Calculated Fermi velocity and bulk modulus for elemental crystals

Here we look at 9 elemental crystals. For each one, the table gives the Fermi velocity and bulk modulus, calculated with PBE using CP2K.

| crystal | mean Fermi velocity (×10⁵ m/s) | bulk modulus (GPa) |
|---|---|---|
| Os (hcp) | 7.80 | 417 |
| Tc (hcp) | 5.05 | 296 |
| Au (hcp) | 12.51 | 144 |
| Cu (P6_3/mmc) | 9.98 | 142 |
| S (Pm-3m) | 14.71 | 84 |
| Sn (Pm-3m) | 13.10 | 45 |
| Sn (fcc) | 14.62 | 44 |
| Lu (fcc) | 3.38 | 43 |
| Y (fcc) | 3.39 | 40 |

Among these crystals, the bulk modulus is highest for Os, where it reaches 417 GPa. It is lowest for Y, at 40 GPa. It is natural to ask whether the bulk modulus and the Fermi velocity are linked. For the crystals in this table, there is no clear sign that they are.